### Calculated gap between filled and empty levels and maximum atomic spin moment of point defects in crystals that contain chlorine

Using VASP, I obtained the gap between filled and empty levels and maximum atomic spin moment of 10 point defects in crystals that contain chlorine at the PBE level. These calculated values are listed in the table.

| crystal | crystal structure | defect | gap between filled and empty levels (eV) | max. spin moment of an atom (μB) |
|---|---|---|---|---|
| LaCl3 | P6_3/m | S-doped, cell of 24 atoms | 0.69 | 0.48 |
| CoIrCl6 | – | Mo-doped, sheet, cell of 32 atoms | 0.64 | 2.13 |
| CsRbCl2O6 | R3m | Te-doped, cell of 30 atoms | 0.63 | 0.20 |
| Li4BrCl3 | Cmmm | S-doped, cell of 32 atoms | 0.53 | 0.43 |
| BaSrCl2F2 | Imma | S-doped, cell of 24 atoms | 0.52 | 0.50 |
| LuBi2ClO4 | P4/mmm | 25% Ti | 0.29 | 0.69 |
| RbVCl3 | P6_3/mmc | 8.33% S | 0.23 | 2.51 |
| CsAuCl3 | I4/mmm | Zn-doped, cell of 30 atoms | 0.15 | 0.39 |
| La2SbClF2 | P4mm | F vacancy, cell of 23 atoms | 0.11 | 0.11 |
| Na3ICl2 | P-3m1 | Se-doped, +2.4% biaxial strain in the (0001) plane, cell of 24 atoms | 0.00 | 0.45 |

Across this set, the gap between filled and empty levels does not follow the maximum atomic spin moment in any clear way. I find the largest gap between filled and empty levels for S-doped LaCl3 (0.69 eV) and the smallest gap between filled and empty levels for Se-doped Na3ICl2 (0.00 eV).